Band gaps computed for crystals of four elements

For 8 crystals of four elements, the table reports band gaps as obtained from calculations with LDA+U. These calculations were carried out in VASP 6.6.1. Before these calculations, all structures had been relaxed with PBE. The mean atomic mass is included for reference. It is obtained from the formula rather than computed.

| crystal | mean atomic mass (u) | band gap (eV) |
|---|---|---|
| Ca2ZrTiO6 (P4/mmm) | 32 | 2.660 |
| MgCuPb2O4 (P4/mmm) | 71 | 0.000 |
| Sr2HfTiO6 (Amm2) | 50 | 3.012 |
| Ba2ZrTiO6 (P4/mmm) | 51 | 2.446 |
| ZnCdHg2S4 (Cm) | 88 | 0.149 |
| Sr2ZrTiO6 (P4/mmm) | 41 | 2.607 |
| Cu2Ag2BrCl3 (Pmm2) | 66 | 0.284 |
| ZrTiPb2O6 (P4/mmm) | 65 | 2.170 |

Across the table, the band gap is largest for Sr2HfTiO6 and smallest for MgCuPb2O4. The two values are 3.012 eV and 0.000 eV. In most cases, a higher mean atomic mass goes with a smaller band gap. The trend does not hold for Sr2HfTiO6 relative to Ca2ZrTiO6. The mean atomic mass is higher for Sr2HfTiO6 (50 u) than for Ca2ZrTiO6 (32 u). The band gap of Sr2HfTiO6 (3.012 eV) is nonetheless larger than that of Ca2ZrTiO6 (2.660 eV). Crystals that contain titanium number 5 in this table. Their mean band gap is 2.579 eV, compared with 0.144 eV for the others.